Calculated maximum zone-centre phonon frequency without LO shift, estimated Vickers hardness and minimum optical phonon frequency for crystals of four elements

Below are the maximum zone-centre phonon frequency without LO shift, estimated Vickers hardness and minimum optical phonon frequency of 11 crystals of four elements. The calculations used SevenNet-0+D3(BJ) as implemented in SevenNet.

```
crystal      structure  max. phonon at Γ, no LO shift (cm⁻¹)  estimated Vickers hardness (GPa)  min. optical phonon at Γ (cm⁻¹)
AlGaSbAs          P3m1                                   311                              2.95                               26
AlGaIn2Sb4         R3m                                   283                              1.89                               28
Al4GaSb2P3         R3m                                   443                              3.35                               30
AlGa3Sb2As2       P3m1                                   291                              2.87                               31
AlGa3In2P6        P3m1                                   400                              4.00                               35
GaIn4Sb3As2         Cm                                   213                              2.04                               38
AlIn6As6P           Cm                                   341                              2.88                               39
AlGa3In2N6        P3m1                                   729                             11.04                               57
Ga4SbAsP2         Pmm2                                   332                              3.85                               57
AlGaInP3            Cm                                   405                              4.46                               75
Al2GaB3N6           Cm                                  1020                             16.96                              155
```

Al2GaB3N6 has the highest estimated Vickers hardness in the table, 16.96 GPa, and AlGaIn2Sb4 has the lowest estimated Vickers hardness, 1.89 GPa. There is a tendency for the estimated Vickers hardness to be higher when the maximum zone-centre phonon frequency without LO shift is higher. Al4GaSb2P3 and AlGa3In2P6 go against this tendency. Al4GaSb2P3 has the higher maximum zone-centre phonon frequency without LO shift (443 cm⁻¹ against 400 cm⁻¹), yet its estimated Vickers hardness is lower: 3.35 GPa against 4.00 GPa. The mean estimated Vickers hardness is 2.83 GPa among the 6 crystals that contain antimony and 7.87 GPa among the rest. The calculations do not tell us if every crystal here can be made. Some of them have not been made and exist only on paper.